For 11 films that contain tin, I computed the band gap, electron affinity and ionisation energy with VASP 6.6.1 at the LDA level, and the results are collected in the following table. I took the structures from an earlier relaxation with PBE.

| crystal | crystal structure | film | band gap (eV) | electron affinity (eV) | ionisation energy (eV) |
|---|---|---|---|---|---|
| GeSnO4(010) | Cmmm | 10.0 Å | 0.79 | 6.726 | 7.512 |
| Cs2SnI6(111) | Fm-3m | 20.9 Å | 0.26 | 5.630 | 5.894 |
| Rb2SnBr6(111) | Fm-3m | 19.1 Å | 1.27 | 5.295 | 6.566 |
| Sn3N4(0001) | P6_3/m | 3.5 Å | 1.09 | 5.271 | 6.359 |
| CsKSnCl6(110) | F-43m | 14.9 Å | 2.47 | 4.932 | 7.405 |
| Sn2Sb2Se5(010) | Cm | 8.9 Å | 0.19 | 4.752 | 4.945 |
| Ge2SnTe3(010) | Cm | 6.5 Å | 0.53 | 4.539 | 5.066 |
| Sn2SeS(100) | Pmn2_1 | 4.1 Å | 0.79 | 4.352 | 5.145 |
| Si3Sn(11-20) | R3m | 6.1 Å, H-capped | 1.37 | 3.585 | 4.958 |
| Si4GeSn(010) | Imm2 | 4.0 Å, H-capped | 1.45 | 3.491 | 4.937 |
| MgSn2O3(010) | P2_1/m | 4.0 Å | 2.35 | 2.754 | 5.101 |

As a tendency, the ionisation energy and the electron affinity rise together: the crystals whose ionisation energy is higher are mostly those whose electron affinity is larger. The tendency does not hold for CsKSnCl6(110) and Cs2SnI6(111). The ionisation energy is 7.405 eV for CsKSnCl6(110) and 5.894 eV for Cs2SnI6(111), so it is higher for CsKSnCl6(110), whereas the electron affinity of CsKSnCl6(110) (4.932 eV) is smaller than that of Cs2SnI6(111) (5.630 eV).